Using VASP with r2SCAN+rVV10, the minimum direct gaps were calculated for 15 crystals that contain hafnium, and the table below gives the values. Before these calculations, all structures were relaxed with r2SCAN+D3(BJ). Unlike the other columns, the mean atomic mass is not calculated but follows directly from the formula.

```
crystal	minimum direct gap (eV)	mean atomic mass (u)
HfPtSe4 (P2/m)	0.750	115
Hf2TeSe2S (Pm)	0.468	112
HfSe2 (CdI2 type)	1.778	112
ZrHf3Se8 (C2/m)	0.915	105
HfPt3Se5S3 (Pm)	0.857	105
Hf2TiSe6 (C2/m)	0.237	98
HfSeS (P2/m)	1.103	97
HfSn4Se10 (P-3m1)	1.226	96
Zr2HfTiSe8 (P2/m)	0.413	87
HfPtS4 (P2/m)	1.207	84
HfSn2Se2S4 (C2/m)	0.929	78
HfTiSe2S2 (Pm)	0.424	75
HfTiSe2S2 (P2/m)	0.378	75
HfSn2SeS5 (P3m1)	1.591	73
HfSnS4 (P2/m)	1.133	71
```

Of all the entries, HfSe2 reaches the largest minimum direct gap and Hf2TiSe6 the smallest minimum direct gap, at 1.778 eV and 0.237 eV respectively. Here, mean atomic mass and minimum direct gap vary without any clear connection between them. A mean minimum direct gap of 0.363 eV is found for the 4 crystals that contain titanium, compared with 1.087 eV for the others.